# Table of net spin moment per atom and surface energy for films that contain iron

Here you find 6 films that contain iron. For each of them, the net spin moment per atom and surface energy were calculated with PBE in VASP, and the table shows the results.

<table>
<tr><th>crystal</th><th>crystal structure</th><th>film</th><th>net moment per atom (μB)</th><th>surface energy (J/m²)</th></tr>
<tr><td>FeCo(100)</td><td>Cmmm</td><td>5.6 Å</td><td>2.3</td><td>2.5</td></tr>
<tr><td>Fe5Ni(100)</td><td>Cmmm</td><td>6.0 Å</td><td>2.4</td><td>2.2</td></tr>
<tr><td>Fe2Co5(100)</td><td>C2/m</td><td>11.8 Å</td><td>2.0</td><td>2.6</td></tr>
<tr><td>FeTe(10-10)</td><td>NiAs type</td><td>3.6 Å</td><td>1.2</td><td>0.5</td></tr>
<tr><td>FePt(10-10)</td><td>R-3m</td><td>5.5 Å</td><td>1.7</td><td>1.8</td></tr>
<tr><td>FeCl2(100)</td><td>rutile</td><td>14.9 Å</td><td>1.3</td><td>0.0</td></tr>
</table>

In most cases, the crystals whose net spin moment per atom is larger are also those whose surface energy is higher. One exception is Fe5Ni(100), whose net spin moment per atom of 2.4 μB is larger than the 2.0 μB of Fe2Co5(100), whilst its surface energy, 2.2 J/m², is lower than 2.6 J/m². The highest surface energy in the table belongs to Fe2Co5(100) and the lowest surface energy to FeCl2(100).